Computed degree of spin polarisation near the Fermi level and maximum atomic spin moment across crystals of three elements

The degree of spin polarisation near the Fermi level and maximum atomic spin moment of 11 crystals of three elements were computed in FLEUR MaX-R8.1 at the LDA level and are listed here. Structures come from a prior relaxation with PBEsol. The mean atomic mass column is derived from each formula rather than computed.

```
crystal    structure  degree of spin polarisation (%)  max. spin moment of an atom (μB)  mean atomic mass (u)
NdAuSn        P6_3mc                               92                               3.2                   153
MnNi6Pd       P4/mmm                               18                               2.7                    64
MnFe4Co3      P4/mmm                               21                               2.6                    57
Fe2NiPt         Pmm2                               24                               2.5                    91
AlFe3H         Pm-3m                               52                               1.9                    39
Co3Ni2Pd3       Pmm2                               74                               1.8                    77
CoCuAu2         C2/m                               72                               1.6                   129
CoNi2Cu3          Cm                               72                               1.5                    61
Mg4VN4         P-43m                               92                               0.8                    23
TiCo2Ni       P4/mmm                               13                               0.6                    56
HfMnCo          Imma                                8                               0.4                    97
```

Split by whether they contain manganese, the crystals differ in mean degree of spin polarisation near the Fermi level: 16 % for those 3, 61 % for the others. The degree of spin polarisation near the Fermi level does not follow the maximum atomic spin moment in any clear way here.